## Films with (11-20) faces and their calculated work function and density of states near the Fermi level

The table lists the work function and density of states near the Fermi level of 9 films with (11-20) faces, calculated with LDA in SIESTA 5.4.2. The geometries were not optimised in these runs but taken from relaxations performed with PBE.

| crystal | crystal structure | film | work function (eV) | DOS within 0.2 eV of the Fermi level (states/eV per atom) |
|---|---|---|---|---|
| PdPt(11-20) | R-3m | 8.4 Å | 5.28 | 2.08 |
| Ni2Cu(11-20) | CdI2 type | 6.3 Å | 4.49 | 1.58 |
| Ti2NCl(11-20) | P-6m2 | 6.0 Å | 3.28 | 0.90 |
| TiMoN2(11-20) | P-6m2 | 5.7 Å | 3.96 | 0.73 |
| IrRuSi4(11-20) | R-3m | 4.0 Å | 4.87 | 0.62 |
| CoNiSi2As2(11-20) | R3m | 6.1 Å | 4.93 | 0.59 |
| TaNbN2(11-20) | P-6m2 | 8.9 Å | 4.11 | 0.55 |
| TaWN2(11-20) | P-6m2 | 8.7 Å | 4.44 | 0.36 |
| AlCu(11-20) | R-3m | 7.0 Å | 4.46 | 0.33 |

For these crystals, density of states near the Fermi level and work function vary largely independently of one another. The 4 crystals that contain nitrogen have a mean work function of 3.95 eV, compared with 4.81 eV for the rest. The largest work function in the table belongs to PdPt(11-20) (5.28 eV). The smallest belongs to Ti2NCl(11-20) (3.28 eV).